Below are the shear modulus and density of 15 crystals that contain sodium. They were calculated with MACE-MPA-0+D3(BJ). The program was MACE.

| crystal | structure | shear modulus (GPa) | density (g/cm³) |
|---|---|---|---|
| Na3PS4 | I-43m | 9 | 2.33 |
| Na2GeS3 | Cmc2_1 | 11 | 2.44 |
| Rb2KNaS6 | Cm | 9 | 2.59 |
| Na5Br2Cl3 | C2/m | 15 | 2.70 |
| Na3SbS4 | I-43m | 9 | 2.98 |
| NaLi2Sb | P6_3mc | 20 | 3.06 |
| BaNa2MgN2O8 | P-3 | 35 | 3.66 |
| NaCaIn3P4 | P-43m | 16 | 3.75 |
| K5NaSb2O8 | P2 | 27 | 3.81 |
| Na4TiZn2SnSe6S2 | Cm | 10 | 3.99 |
| Na2ZnSnO4 | P1 | 57 | 5.25 |
| NaAgO | P4/mmm | 33 | 5.26 |
| KNaNbBiO6 | F-43m | 77 | 5.51 |
| Na2BiSbO6 | R3 | 36 | 5.76 |
| NaLaHf2O6 | P4/mmm | 80 | 7.49 |

In most cases, the crystal with the higher shear modulus also has the higher density. Compare NaLi2Sb with Na4TiZn2SnSe6S2. The shear modulus is higher for NaLi2Sb (20 GPa against 10 GPa). The density is lower for NaLi2Sb (3.06 g/cm³ against 3.99 g/cm³). This runs against the tendency. Na2GeS3 and Na3SbS4 form another exception. Na2GeS3 has the higher shear modulus, at 11 GPa against 9 GPa. Yet its density is lower, at 2.44 g/cm³ against 2.98 g/cm³. The 7 crystals that contain oxygen have a mean shear modulus of 49 GPa. The remaining crystals have a mean of 12 GPa.